# Calculated substitution energy and maximum atomic spin moment for point defects in crystals that contain oxygen

The table lists substitution energy and maximum atomic spin moment for 17 point defects in crystals that contain oxygen, calculated at the r2SCAN+D3(BJ) level with the unnamed plane-wave code.

```
crystal    crystal structure                      defect  substitution energy (eV)  max. spin moment of an atom (μB)
NiO2               CdI2 type  Co-doped, cell of 54 atoms                      -0.4                              0.84
AsPO4                   Pnma  Ge-doped, cell of 48 atoms                       4.6                              0.67
SiO2                P4_2/mnm  Re-doped, cell of 48 atoms                       6.7                              0.53
LaYNb2O8                  C2  Mo-doped, cell of 24 atoms                       3.3                              0.45
ZrO2                  P2_1/c  Au-doped, cell of 24 atoms                      13.0                              0.36
Al2O3                   R-3c   P-doped, cell of 40 atoms                      10.9                              0.31
HgO                     Pnma   P-doped, cell of 32 atoms                       2.1                              0.29
Ba3Nb2O8                R-3m  Hf-doped, cell of 26 atoms                       2.1                              0.23
Mg2SiSnO6                 R3   B-doped, cell of 40 atoms                       4.6                              0.23
CaZnC2O6                 R-3  Al-doped, cell of 40 atoms                       0.0                              0.16
Y2O3                   P-3m1  Ba-doped, cell of 45 atoms                       5.7                              0.15
Ba2LaTaO6                R-3  Zr-doped, cell of 40 atoms                       1.8                              0.15
GeO2                  P3_121   H-doped, cell of 27 atoms                       4.4                              0.12
ScGaCu2O4              P-3m1  Cd-doped, cell of 32 atoms                       2.5                              0.12
Cd2SiGeO6                 R3  Ga-doped, cell of 40 atoms                       4.6                              0.07
BaO                NiAs type  Rb-doped, cell of 36 atoms                       3.9                              0.07
SrMoO4                I4_1/a   K-doped, cell of 48 atoms                       5.9                              0.06
```

Co-doped NiO2 has the largest maximum atomic spin moment in the table (0.84 μB), and K-doped SrMoO4 has the smallest maximum atomic spin moment (0.06 μB). The maximum atomic spin moment and the substitution energy show no clear relation in this table. The energies refer to neutral defects and to atoms taken from or returned to the pure elements.